The table lists distance to the site's neighbours, substitution energy and change in volume per atom for 21 point defects in crystals that contain sulfur. All values were calculated with PBEsol in the unnamed code.

| crystal | crystal structure | defect | mean distance to neighbours (Å) | substitution energy (eV) | change in volume (%) |
|---|---|---|---|---|---|
| CuSbS2 | Pnma | Ti-doped, cell of 32 atoms | 2.362 | -0.78 | 0.629 |
| Ag2S3 | Fdd2 | Cu-doped, cell of 30 atoms | 2.210 | -0.34 | -5.540 |
| AlAgHg2S4 | I-42m | In-doped, cell of 32 atoms | 2.517 | -0.19 | 0.916 |
| CuAgHgSnS4 | I-4 | In-doped, cell of 32 atoms | 2.473 | -0.10 | -0.169 |
| Sn4Pb2Se3S3 | Pm | Cl-doped, cell of 24 atoms | 3.051 | -0.09 | 0.916 |
| TiSnS4 | Imma | Ga-doped, cell of 36 atoms | 2.479 | 0.23 | -1.768 |
| PtS | P4_2/mmc | P-doped, −0.75% biaxial strain in the (001) plane, cell of 32 atoms | 2.289 | 0.59 | 0.431 |
| Zn5CdTe5S | P3m1 | Al-doped, cell of 48 atoms | 2.649 | 0.61 | -0.075 |
| ZnCd5Se2S4 | Cm | Cl-doped, cell of 24 atoms | 2.728 | 0.65 | 2.461 |
| In2S3 | R-3c | Ir-doped, cell of 30 atoms | 2.381 | 0.66 | -2.530 |
| NaCrS2 | R-3m | Br-doped, cell of 28 atoms | 2.688 | 0.82 | 2.182 |
| HgS | zinc blende | Au-doped, cell of 54 atoms | 2.444 | 1.12 | -0.662 |
| ZnCd2Hg3Te3S3 | Cm | P-doped, cell of 36 atoms | 2.296 | 1.13 | -0.382 |
| Mg3Zn3SeS5 | P3m1 | Hg-doped, cell of 36 atoms | 2.587 | 1.20 | 1.461 |
| ZnHg3Se2S2 | Pmm2 | P-doped, cell of 32 atoms | 2.435 | 1.22 | -0.260 |
| BeAg2SiS4 | I-4 | In-doped, cell of 40 atoms | 2.441 | 1.40 | 2.053 |
| GaInS2 | Pmn2_1 | P-doped, cell of 32 atoms | 2.428 | 1.92 | -1.765 |
| Cd2SeS | P-4m2 | Sb-doped, cell of 32 atoms | 2.720 | 2.39 | 1.168 |
| Zn3TeSeS | P3m1 | Bi-doped, cell of 36 atoms | 2.633 | 2.92 | 2.331 |
| OsS2 | Pa-3 | N-doped, cell of 48 atoms | 2.179 | 3.27 | -1.089 |
| Mg2CdSeS2 | Cmc2_1 | Au-doped, cell of 36 atoms | 2.517 | 3.91 | -0.342 |

Where the distance to the site's neighbours is larger, the change in volume per atom is mostly larger too. Compare Ga-doped TiSnS4 with P-doped PtS. The distance to the site's neighbours is 2.479 Å for Ga-doped TiSnS4 and 2.289 Å for P-doped PtS. The change in volume per atom is -1.768 % and 0.431 %. So Ga-doped TiSnS4 has the larger distance to the site's neighbours and yet the smaller change in volume per atom. Compare also Al-doped Zn5CdTe5S and In-doped BeAg2SiS4. Al-doped Zn5CdTe5S has the larger distance to the site's neighbours: 2.649 Å, while In-doped BeAg2SiS4 has 2.441 Å. Its change in volume per atom is nevertheless smaller: -0.075 %, while In-doped BeAg2SiS4 has 2.053 %. The 7 crystals that contain selenium have a mean distance to the site's neighbours of 2.667 Å. The others average 2.417 Å.

These defect energies assume no charge and exchange of atoms with the pure elements.